## Crystals that contain carbon: Poisson's ratio and volume per atom

The following table covers 13 crystals that contain carbon. Their Poisson's ratio and volume per atom are not measured values but results of PET-OMat-S calculations that I carried out with UPET 0.3.1.

```
crystal,structure,Poisson's ratio,volume per atom (Å³)
Sc3InC,Pm-3m,0.1701,18.92
Sc6InSnC2,Fm-3m,0.1776,18.78
Si4PbC5,I-4,0.1829,11.76
ZrTiC2,P-3m1,0.2090,11.65
HfVCN,P4/mmm,0.2173,10.78
NbCrAlC,P-6m2,0.2297,13.13
TaMoCN,Pmm2,0.2310,10.72
TiTa2CN2,P-6m2,0.2460,10.80
Nb4GeC3,P6_3/mmc,0.2558,12.99
Ta3VC2,P3m1,0.3020,13.23
TaNbCN,P4/mmm,0.3091,11.13
Zn2Ni6C,Fm-3m,0.3125,10.80
MgZnC2N4,I2_12_12_1,0.3662,13.97
```

I find no clear connection between the Poisson's ratio and the volume per atom of these crystals. Of the crystals in the table, MgZnC2N4 has the highest Poisson's ratio (0.3662) and Sc3InC the lowest (0.1701).